Listed below are the density of states near the Fermi level, density and volume per atom of 12 crystals that contain silver. All values were obtained from calculations with AM05 in SIESTA.

```json
[
  {"crystal": "Al2InAgTe4 (I-4)", "DOS within 0.2 eV of the Fermi level (states/eV per atom)": 0.089, "density (g/cm³)": 5.32, "volume per atom (Å³)": 30.73},
  {"crystal": "Ag2PdSiO4 (I-4m2)", "DOS within 0.2 eV of the Fermi level (states/eV per atom)": 0.340, "density (g/cm³)": 7.33, "volume per atom (Å³)": 11.72},
  {"crystal": "InAgBi2 (Immm)", "DOS within 0.2 eV of the Fermi level (states/eV per atom)": 0.455, "density (g/cm³)": 9.66, "volume per atom (Å³)": 27.54},
  {"crystal": "Cu2Ag (P4/nmm)", "DOS within 0.2 eV of the Fermi level (states/eV per atom)": 0.305, "density (g/cm³)": 9.48, "volume per atom (Å³)": 13.72},
  {"crystal": "TaAg (Cmmm)", "DOS within 0.2 eV of the Fermi level (states/eV per atom)": 0.640, "density (g/cm³)": 14.05, "volume per atom (Å³)": 17.06},
  {"crystal": "Ni3Ag3Sn2 (Pmm2)", "DOS within 0.2 eV of the Fermi level (states/eV per atom)": 0.637, "density (g/cm³)": 9.89, "volume per atom (Å³)": 15.48},
  {"crystal": "Ag6SeC (P-6m2)", "DOS within 0.2 eV of the Fermi level (states/eV per atom)": 0.279, "density (g/cm³)": 8.97, "volume per atom (Å³)": 17.09},
  {"crystal": "AlAgPtRu (F-43m)", "DOS within 0.2 eV of the Fermi level (states/eV per atom)": 0.920, "density (g/cm³)": 12.24, "volume per atom (Å³)": 14.62},
  {"crystal": "MgAg (R-3m)", "DOS within 0.2 eV of the Fermi level (states/eV per atom)": 0.307, "density (g/cm³)": 5.98, "volume per atom (Å³)": 18.36},
  {"crystal": "TaAg3 (Cu3Au type)", "DOS within 0.2 eV of the Fermi level (states/eV per atom)": 1.783, "density (g/cm³)": 12.25, "volume per atom (Å³)": 17.10},
  {"crystal": "Ga3Ag2 (P-3m1)", "DOS within 0.2 eV of the Fermi level (states/eV per atom)": 0.407, "density (g/cm³)": 7.63, "volume per atom (Å³)": 18.49},
  {"crystal": "MgAg3 (Cu3Au type)", "DOS within 0.2 eV of the Fermi level (states/eV per atom)": 0.278, "density (g/cm³)": 8.36, "volume per atom (Å³)": 17.27}
]
```

The highest density of states near the Fermi level in the table is found for TaAg3 (1.783 states/eV per atom), the lowest for Al2InAgTe4 (0.089 states/eV per atom). A higher density tends to go with a higher density of states near the Fermi level in this table. This does not hold for Cu2Ag and Ga3Ag2. The density of Cu2Ag is higher (9.48 g/cm³ against 7.63 g/cm³), but its density of states near the Fermi level is lower (0.305 states/eV per atom against 0.407 states/eV per atom).